The table lists the formation energy and volume per atom of 11 crystals with the rock-salt structure, calculated with PET-OMat-S in UPET. Mean atomic masses are given for reference and were obtained from the formulae, not from the calculations.

| crystal | formation energy (eV/atom) | mean atomic mass (u) | volume per atom (Å³) |
|---|---|---|---|
| BP | 0.611 | 20.9 | 9.704 |
| RuSi | 0.036 | 64.6 | 14.598 |
| MgSe | -1.234 | 51.6 | 20.879 |
| LiBr | -1.655 | 43.4 | 20.887 |
| AlSb | 0.076 | 74.4 | 23.750 |
| GeTe | -0.080 | 100.1 | 27.013 |
| PbS | -0.554 | 119.6 | 27.042 |
| PbSe | -0.567 | 143.1 | 30.044 |
| DyBi | -0.838 | 185.7 | 31.735 |
| BaS | -2.089 | 84.7 | 33.664 |
| PbTe | -0.412 | 167.4 | 35.491 |

Values of the volume per atom range from 9.704 Å³ for BP to 35.491 Å³ for PbTe. On the whole, the volume per atom is larger where the mean atomic mass is higher, although the tendency is not strict. One departure from this is found for RuSi compared with LiBr. The mean atomic mass is higher for RuSi (64.6 u against 43.4 u), but the volume per atom is smaller (14.598 Å³ against 20.887 Å³). The tendency is also broken by PbS and BaS: the mean atomic mass is higher for PbS (119.6 u) than for BaS (84.7 u), yet the volume per atom of PbS, 27.042 Å³, is smaller than the 33.664 Å³ found for BaS. With one element moved down its group and the rest kept, the volume per atom grows step by step (PbS 27.042 Å³, PbSe 30.044 Å³, PbTe 35.491 Å³). If the table is divided, the 3 crystals that contain lead give a mean volume per atom of 30.859 Å³, and the others give 22.779 Å³.